# Table: volumes per atom for crystals that contain zirconium

GPAW was used to calculate volumes per atom at the PBE+D3(BJ) level for 10 crystals that contain zirconium, and the table reports the values obtained. The mean atomic mass is listed for reference. It was not computed. It is fixed by the formula.

```
crystal     structure  mean atomic mass (u)  volume per atom (Å³)
ZrPbTe4        Cmc2_1                134.80                 30.97
ZrHf2SnTe8       P2/m                132.31                 29.62
ZrHfPtSe6        P3m1                104.29                 22.93
ZrSnAs2I2        P2/m                102.26                 29.56
Zr2HfSnSe8       C2/m                 92.62                 24.72
BaZrI2O2         P4mm                 85.73                 24.46
Zr2TeSeS2          Pm                 75.52                 24.21
ZrSeS           P-6m2                 67.42                 22.75
ZrSn2S6          C2/m                 57.89                 22.41
MgZrO3           P4mm                 32.71                 14.16
```

A rough rule holds in this set. A higher mean atomic mass tends to come with a larger volume per atom. Treat it as a tendency only. Here is a case that breaks the rule. ZrHfPtSe6 has a mean atomic mass of 104.29 u, Zr2HfSnSe8 one of 92.62 u. So the mean atomic mass is higher for ZrHfPtSe6. Its volume per atom is 22.93 Å³, though, and that is smaller than 24.72 Å³ for Zr2HfSnSe8. Which crystal has the largest volume per atom? It is ZrPbTe4, at 30.97 Å³. The smallest belongs to MgZrO3, at 14.16 Å³. Now group the crystals. Take the 3 that contain tellurium. Their volume per atom averages 28.27 Å³. For the rest, the average is 23.00 Å³.

Keep in mind that not every crystal here has been made. Some exist only on paper, and the calculations cannot tell which.